### Crystals that contain zirconium and their calculated longitudinal speed of sound, Poisson's ratio and density

For 11 crystals that contain zirconium, the table gives the longitudinal speed of sound, Poisson's ratio and density. These are calculated values, obtained with MACE-MPA-0+D3(BJ) in MACE. Whether all of these crystals can be made is not something these calculations reveal. Some exist only on paper.

```
crystal         structure  longitudinal speed of sound (km/s)  Poisson's ratio  density (g/cm³)
Zr5SiN8              R-3m                                 7.0           0.3464              5.6
BaSrZrSnO6           P4mm                                 6.5           0.2571              6.1
Ba2Zr3HfSn2O12         Cm                                 6.0           0.2962              6.4
Sr2ZrPdO6           Fm-3m                                 6.3           0.2985              5.9
Zr3GeO8              C2/m                                 7.5           0.2998              5.4
CaZrO3                R-3                                 6.7           0.3094              4.3
Ba4Zr3HfO12         Im-3m                                 6.5           0.2567              6.6
Ba2ZrPbO6          P4/mmm                                 5.6           0.2722              7.1
Zr3Si3N8               R3                                 7.1           0.2918              4.8
ZrZnO3                R3c                                 6.6           0.3272              5.7
Sr2ZrTiO6            P4/m                                 7.5           0.2473              5.2
```

On the whole, the longitudinal speed of sound is lower where the density is higher, although this is a tendency and not a strict rule. Zr3GeO8 and CaZrO3 go against the tendency. Although the density of Zr3GeO8 is higher (5.4 g/cm³ versus 4.3 g/cm³), its longitudinal speed of sound is higher than that of CaZrO3 (7.5 km/s versus 6.7 km/s). Averaged over the 4 crystals that contain barium, the longitudinal speed of sound is 6.2 km/s, compared with 7.0 km/s for the remaining crystals.